### Screening of crystals of space group P-6m2: volume per atom and density

Listed below are the volume per atom and density of 14 crystals of space group P-6m2, as obtained from calculations at the PBE level with VASP. The mean atomic mass given in the table is not a calculated quantity. It follows directly from the chemical formula.

```
crystal   volume per atom (Å³)  density (g/cm³)  mean atomic mass (u)
Cd2I3                     43.7              4.6                 121.1
MgCd3Se3                  35.1              4.0                  85.5
Ga2SnSe3                  32.9              4.2                  82.5
Te                        32.0              6.6                 127.6
Zr4Ag                     25.1              6.3                  94.6
KH2Cl3                    23.8              1.7                  24.6
Ca3Si2N                   21.4              2.5                  31.7
Ta3N                      19.5             11.8                 139.2
MgGe5N                    18.4              5.2                  57.4
Hf3Si2O                   16.6             10.2                 101.3
AlGaN                     15.9              3.9                  36.9
Rh3Ir2                    14.3             16.1                 138.6
CoRu5                     13.4             11.7                  94.0
Al2H5                     11.4              1.2                   8.4
```

Cd2I3 shows the largest volume per atom in the set, 43.7 Å³, while the smallest volume per atom, 11.4 Å³, is found for Al2H5. No consistent tendency in the mean atomic mass can be read from the volume per atom for this set of crystals.